**Distance to the site's neighbours, substitution energy and maximum atomic spin moment across a set of point defects in crystals that contain oxygen**

We have now calculated the distance to the site's neighbours, substitution energy and maximum atomic spin moment for 9 point defects in crystals that contain oxygen, using PBEsol in VASP, and the results are collected in the table.

| crystal | crystal structure | defect | mean distance to neighbours (Å) | substitution energy (eV) | max. spin moment of an atom (μB) |
|---|---|---|---|---|---|
| NaIO2F2 | Cmcm | Hg-doped, cell of 24 atoms | 2.544 | 4.64 | 0.409 |
| Mg2ZnO3 | P-3m1 | Ag-doped, cell of 24 atoms | 2.248 | 3.66 | 0.413 |
| LiAlO2 | R-3m | Pb-doped, −0.75% biaxial strain in the (0001) plane, cell of 28 atoms | 2.197 | 10.18 | 0.277 |
| ZrO2 | P2_1/c | Nb-doped, cell of 24 atoms | 2.111 | 3.19 | 0.589 |
| InGaZnO4 | R3m | Li-doped, cell of 28 atoms | 2.021 | 0.89 | 0.144 |
| LuScTa2O8 | P2 | W-doped, cell of 24 atoms | 1.984 | 3.66 | 0.658 |
| TaNbO5 | Pmc2_1 | Mo-doped, cell of 28 atoms | 1.883 | 3.55 | 0.512 |
| TaVO5 | P4/nmm | Ti-doped, cell of 28 atoms | 1.803 | 0.42 | 0.078 |
| GaNO4 | I-4 | Ge-doped, cell of 24 atoms | 1.800 | 1.37 | 0.383 |

- On the whole, the distance to the site's neighbours follows the substitution energy upward, although some crystals may not fit the trend.
- The trend does not hold for W-doped LuScTa2O8 compared with Nb-doped ZrO2. With 3.66 eV against 3.19 eV, W-doped LuScTa2O8 has the higher substitution energy, but its distance to the site's neighbours of 1.984 Å is smaller than that of Nb-doped ZrO2, which is 2.111 Å.
- A further exception is Mo-doped TaNbO5 compared with Li-doped InGaZnO4. Although the substitution energy of Mo-doped TaNbO5 is higher (3.55 eV versus 0.89 eV), its distance to the site's neighbours is smaller (1.883 Å versus 2.021 Å).
- Splitting the table, we find a mean distance to the site's neighbours of 1.890 Å for the 3 crystals that contain tantalum and 2.154 Å for the others.
- Hg-doped NaIO2F2 comes out on top for distance to the site's neighbours with 2.544 Å, while Ge-doped GaNO4 sits at the bottom with 1.800 Å.

Defects are taken as neutral throughout, and atoms are exchanged with the pure elements when computing their energies.